# Crystals that contain aluminium and their calculated minimum direct gaps

The entries in the table are the minimum direct gaps of 12 crystals that contain aluminium, computed with HSE06@PBE in GPAW 26.7.0. The crystal structures used here had been relaxed beforehand with PBE. No calculation enters the mean atomic mass. It follows from the formula of each crystal.

<table>
<tr><th>crystal</th><th>mean atomic mass (u)</th><th>minimum direct gap (eV)</th></tr>
<tr><td>Al3GaB2P6 (Cm)</td><td>29.84</td><td>1.449</td></tr>
<tr><td>AlIn2N3 (I-4m2)</td><td>49.77</td><td>1.349</td></tr>
<tr><td>Al5InP6 (P31m)</td><td>36.30</td><td>2.865</td></tr>
<tr><td>Al4AsP3 (P-4m2)</td><td>34.47</td><td>2.255</td></tr>
<tr><td>AlGa3P4 (P-4m2)</td><td>45.01</td><td>2.334</td></tr>
<tr><td>Al2B2PN3 (Cm)</td><td>18.57</td><td>2.626</td></tr>
<tr><td>TaAlPb2O6 (P4/mmm)</td><td>71.83</td><td>2.999</td></tr>
<tr><td>AlGaAg2O4 (P-3m1)</td><td>47.06</td><td>3.576</td></tr>
<tr><td>LaLuAl2O6 (R32)</td><td>46.38</td><td>7.063</td></tr>
<tr><td>YAlInN3 (Cm)</td><td>45.45</td><td>2.247</td></tr>
<tr><td>Al2GaInO6 (P-3m1)</td><td>33.45</td><td>4.214</td></tr>
<tr><td>AlGaSbAs (P3m1)</td><td>73.35</td><td>0.741</td></tr>
</table>

The minimum direct gap ranges from 0.741 eV for AlGaSbAs to 7.063 eV for LaLuAl2O6. Between the mean atomic mass and the minimum direct gap there is no clear relation in this table.